## Crystals of space group P6/mmm: calculated lattice parameter c, elastic constant C13 and bulk modulus

The following table contains calculated lattice parameter c, elastic constant C13 and bulk modulus for 6 crystals of space group P6/mmm. All calculations used PBE and were run in Quantum ESPRESSO.

```
crystal,c (Å),C13 (GPa),bulk modulus (GPa)
TiB2,3.2249,102.45,253
MgB2,3.5185,39.38,148
WO3,3.8340,30.98,177
Li3N,3.8666,7.18,53
Li3P,4.7523,0.18,29
Li3As,4.9130,-0.13,25
```

- TiB2 shows the highest bulk modulus of all entries, 253 GPa. At the other end of the range lies Li3As, with 25 GPa.
- Crystals with a larger lattice parameter c generally have a lower bulk modulus, although the trend is not without exceptions.
- WO3 and MgB2 depart from this trend: WO3 has the larger lattice parameter c (3.8340 Å against 3.5185 Å), yet its bulk modulus is higher (177 GPa against 148 GPa).
- Replacing one element by the one below it in the same group lowers the bulk modulus at every step: Li3N 53 GPa, Li3P 29 GPa, Li3As 25 GPa.